# Crystals of space group P4/nmm that contain antimony: maximum atomic spin moment, density and lattice parameter a

We ran PBEsol calculations in GPAW 26.7.0 for 7 crystals of space group P4/nmm that contain antimony and report their maximum atomic spin moment, density and lattice parameter a in the following table.

\begin{tabular}{lrrr}
\hline
crystal & max. spin moment of an atom (μB) & density (g/cm³) & a (Å) \\
\hline
MnCdSb2 & 3.2 & 7.7 & 4.21 \\
KMnSb & 3.6 & 4.4 & 4.48 \\
RbMnSb & 3.7 & 4.8 & 4.61 \\
MnAuSb & 3.3 & 11.1 & 3.84 \\
CeAuSb2 & 0.4 & 10.1 & 4.39 \\
MgMnSb2 & 3.0 & 6.3 & 4.20 \\
CsMnSb & 3.7 & 5.4 & 4.56 \\
\hline
\end{tabular}

As a rule, the density tends to be lower where the lattice parameter a is larger. Compare CeAuSb2 and MgMnSb2: CeAuSb2 has a larger lattice parameter a, 4.39 Å against 4.20 Å, and still its density of 10.1 g/cm³ is higher than the 6.3 g/cm³ of MgMnSb2.

Down one group (KMnSb 4.48 Å, RbMnSb 4.61 Å, CsMnSb 4.56 Å), the lattice parameter a changes direction at least once. The lattice parameter a ranges from 3.84 Å for MnAuSb to 4.61 Å for RbMnSb.